The following 12 crystals that contain oxygen are listed with their band gaps, as calculated with PBEsol in the unnamed program. The mean atomic mass follows from the formula alone and does not come from the calculations.

| crystal | structure | mean atomic mass (u) | band gap (eV) |
|---|---|---|---|
| Sn3O | P6_322 | 93.03 | 0.0 |
| AgO | CsCl type | 61.93 | 0.0 |
| Hf6Al2O15 | P2 | 59.34 | 4.0 |
| LaCuO2 | R-3m | 58.61 | 2.4 |
| WO3 | Pm-3m | 57.96 | 0.6 |
| ZrO2 | cotunnite | 41.07 | 2.8 |
| CuScO2 | P6_3/mmc | 35.12 | 2.3 |
| AlGa3O6 | R3 | 33.21 | 3.3 |
| NaNbO3 | P4/mbm | 32.78 | 1.7 |
| P2O5 | Fdd2 | 20.28 | 5.5 |
| SiO2 | P6_222 | 20.03 | 5.5 |
| KPH2SO3 | Cm | 19.02 | 4.6 |

There is a tendency for the mean atomic mass to be lower where the band gap is larger. Hf6Al2O15 and NaNbO3 go against this tendency. The band gap of Hf6Al2O15 is larger (4.0 eV against 1.7 eV), while its mean atomic mass is higher: 59.34 u against 32.78 u.